**Fermi velocity and density of states near the Fermi level of crystals that contain aluminium**

The table below lists Fermi velocity and density of states near the Fermi level for 9 crystals that contain aluminium, calculated with PW91 in SIESTA. The calculations used structures previously relaxed with PBEsol. Mean atomic mass comes directly from the chemical formula, not from the calculations.

```
crystal    structure  mean Fermi velocity (×10⁵ m/s)  DOS within 0.2 eV of the Fermi level (states/eV per atom)  mean atomic mass (u)
AlBPN           Pmm2                           8.597                                                      0.161                    21
AlBAsN          Pmm2                           8.212                                                      0.204                    32
AlBSbN          Pmm2                           6.974                                                      0.261                    43
Al2RhRu       P4/mmm                           6.067                                                      0.378                    64
Al2CoRu       P4/mmm                           3.892                                                      0.557                    53
TaAlCoCu        P4mm                           3.632                                                      0.608                    83
AlCoPt          P3m1                           2.997                                                      0.884                    94
TiAlCoCu        P4mm                           2.965                                                      0.680                    49
AlNi3     Cu3Au type                           2.492                                                      0.831                    51
```

Crystals with a higher density of states near the Fermi level mostly have a lower Fermi velocity. An exception: AlCoPt has a density of states near the Fermi level of 0.884 states/eV per atom against 0.680 states/eV per atom for TiAlCoCu, so the higher value, but a Fermi velocity of 2.997 ×10⁵ m/s against 2.965 ×10⁵ m/s, which is higher.